# Density of states near the Fermi level, volume per atom and formation energy in crystals that contain cadmium

None of the numbers in this table were measured. They are the density of states near the Fermi level, volume per atom and formation energy of 20 crystals that contain cadmium, computed with PBEsol in VASP.

```
crystal	structure	DOS within 0.2 eV of the Fermi level (states/eV per atom)	volume per atom (Å³)	formation energy (eV/atom)
CeCdCuO4	I4mm	0.16	12.346	-1.855
TiCdTeO2	P4/mmm	0.23	17.283	-1.486
CdCuSn2O6	R3	0.34	12.091	-1.323
MgCdCu2O4	Pm	0.67	12.405	-1.099
CdCoO3	cubic perovskite	0.76	10.168	-0.763
CeCdPd	P-62m	2.69	21.755	-0.521
Cd5Se4O	I4/mmm	0.10	20.854	-0.509
Cd5TeSe2S2	I4mm	0.14	22.516	-0.419
AlCdAuSe4	R3m	0.36	24.519	-0.304
CsCd4As3	R-3m	0.05	27.376	-0.214
Li2Cd2AsN	R3m	0.10	16.253	-0.155
Zn4CdNiAu2	R-3m	0.31	14.831	-0.136
Cd3Pt3Ge2	Pmm2	0.35	17.998	-0.101
Cd2Au3	P-3m1	0.31	20.130	-0.093
MgCd3	P6_3/mmc	0.28	20.480	-0.085
Cd3Ag5	Pm	0.29	17.793	-0.043
CdFeTeSe	R3m	1.16	26.774	-0.022
CdAgSb	half-Heusler	0.31	23.434	0.007
Cd4Ni	I4/mmm	0.47	21.368	0.153
Cd2CuAuSi2	F222	0.35	17.138	0.154
```

There is no evident pattern connecting the density of states near the Fermi level with the formation energy among these crystals. No crystal here exceeds CeCdPd in density of states near the Fermi level, which reaches 2.69 states/eV per atom, and none falls below CsCd4As3, at 0.05 states/eV per atom.